### Table of refractive index, mean nearest-neighbour distance and shear modulus for crystals of space group Fm-3m

The refractive index, mean nearest-neighbour distance and shear modulus given here for 10 crystals of space group Fm-3m are results of PBEsol calculations carried out with VASP 6.6.1.

```
crystal,long-wavelength refractive index,mean nearest-neighbour distance (Å),shear modulus (GPa)
Ba2ZrSnO6,2.16,2.2438,96
Cs2PtF6,1.53,2.2265,7
Sr2ScNbO6,2.23,2.1568,97
Sr2ZrTiO6,2.31,2.1372,100
K2NaAlF6,1.42,2.0736,30
Ca2HfGeO6,2.07,2.0612,87
Sr2VGaO6,2.52,2.0511,102
Cs2SiF6,1.43,2.0342,7
Tl2SiF6,1.64,1.9972,6
Ag2SiF6,1.64,1.9298,9
```

The highest shear modulus in the table is found for Sr2VGaO6 (102 GPa), the lowest for Tl2SiF6 (6 GPa). Where the refractive index is higher, the shear modulus is usually higher too.

An exception is Tl2SiF6: its refractive index is higher than that of K2NaAlF6 (1.64 against 1.42), yet its shear modulus is lower (6 GPa against 30 GPa). Crystals that contain fluorine, 5 in number, have a mean shear modulus of 12 GPa. For the others the mean is 96 GPa.